**Density of states near the Fermi level, net spin moment per atom and surface energy calculated for films with (10-10) faces**

We report here the density of states near the Fermi level, net spin moment per atom and surface energy of 6 films with (10-10) faces, as calculated at the PBE level in SIESTA.

| crystal | crystal structure | film | DOS within 0.2 eV of the Fermi level (states/eV per atom) | net moment per atom (μB) | surface energy (J/m²) |
|---|---|---|---|---|---|
| Ni(10-10) | hcp | 8.6 Å | 1.9 | 0.7 | 2.41 |
| CoRh(10-10) | R-3m | 4.6 Å | 1.4 | 1.4 | 2.36 |
| FeNi(10-10) | R-3m | 3.6 Å | 1.2 | 1.8 | 2.54 |
| FeGe(10-10) | P6/mmm | 11.5 Å | 0.8 | 0.9 | 1.36 |
| NbMnP2(10-10) | P-3m1 | 11.5 Å | 0.6 | 0.7 | 1.43 |
| MnCrSe2(10-10) | P-3m1 | 13.2 Å | 0.6 | 2.0 | 0.55 |

Broadly speaking, the surface energy follows the density of states near the Fermi level: where one is higher, the other is usually higher. This tendency is not without exceptions. Ni(10-10) has a higher density of states near the Fermi level than FeNi(10-10) (1.9 states/eV per atom against 1.2 states/eV per atom), yet its surface energy is lower (2.41 J/m² against 2.54 J/m²). At 2.54 J/m², the surface energy of FeNi(10-10) is the highest in the set. The lowest value, 0.55 J/m², belongs to MnCrSe2(10-10).